The following table brings together 6 crystals of space group Fddd that contain silicon, with mean nearest-neighbour distance, lattice parameter c and lattice parameter b for each, as calculated with PBE in the program CP2K.

| crystal | mean nearest-neighbour distance (Å) | c (Å) | b (Å) |
|---|---|---|---|
| VSi2 | 2.471 | 8.411 | 8.008 |
| ZrSi2 | 2.666 | 9.000 | 8.709 |
| TiSi2 | 2.544 | 8.563 | 8.289 |
| TaSi2 | 2.550 | 8.669 | 8.535 |
| HfSi2 | 2.636 | 8.902 | 8.621 |
| NbSi2 | 2.563 | 8.706 | 8.488 |

The mean nearest-neighbour distance spans a range from 2.471 Å for VSi2 up to 2.666 Å for ZrSi2. The ranking by mean nearest-neighbour distance and the ranking by lattice parameter c match perfectly here.